Computed minimum direct gaps for a set of crystals that contain sulfur

For 7 crystals that contain sulfur, the minimum direct gaps were calculated with r2SCAN using VASP, and the results are collected in the following table. The geometries were taken from an earlier relaxation with rVV10. The column for the mean atomic mass requires no calculation, as its values are determined by the chemical formula alone.

```
crystal	structure	mean atomic mass (u)	minimum direct gap (eV)
GeS	Pnma	52.3	1.55
HfSnSe2S2	P3m1	86.5	1.52
SnS	Pnma	75.4	1.33
GeSnS4	P-3m1	53.3	1.30
CdSnSeS	R3m	85.5	0.86
GeSnSe2S2	P3m1	68.9	0.85
GeBiSbS4	R3m	75.9	0.28
```

Within this set, the mean atomic mass of a crystal gives little indication of its minimum direct gap. For HfSnSe2S2 and CdSnSeS, the mean atomic mass takes almost the same value (86.5 u and 85.5 u), whereas the minimum direct gap clearly does not (1.52 eV and 0.86 eV).